## Formation energy and mean nearest-neighbour distance of crystals of space group I-4m2

We calculated the formation energy and mean nearest-neighbour distance of 8 crystals of space group I-4m2 with PBE+D3(BJ), using VASP. The table collects the results. The mean atomic mass is read off the formula. It is not an output of the calculations.

```
crystal,formation energy (eV/atom),mean atomic mass (u),mean nearest-neighbour distance (Å)
Au2BrCl,-0.18,127.32,2.3468
AlPd3Bi2I2,-0.40,127.25,2.8337
AlPd3Bi2Br2,-0.46,115.50,2.7658
AlPd3Bi2Cl2,-0.48,104.39,2.6991
GaIn2As2N,-0.03,77.20,2.3497
Sn2CO2,-0.48,56.29,2.0488
Ti2GeO2,-1.60,40.07,1.9810
Ti2SiO2,-1.55,31.16,1.9679
```

- The mean nearest-neighbour distance ranges from 1.9679 Å for Ti2SiO2 up to 2.8337 Å for AlPd3Bi2I2.
- Crystals with a larger mean nearest-neighbour distance mostly have a higher mean atomic mass too.
- AlPd3Bi2Br2 and Au2BrCl go against this. AlPd3Bi2Br2 has the larger mean nearest-neighbour distance, 2.7658 Å to 2.3468 Å, while its mean atomic mass of 115.50 u is lower than the 127.32 u of Au2BrCl.
- The mean nearest-neighbour distance rises steadily down the group: AlPd3Bi2Cl2 2.6991 Å, AlPd3Bi2Br2 2.7658 Å, AlPd3Bi2I2 2.8337 Å.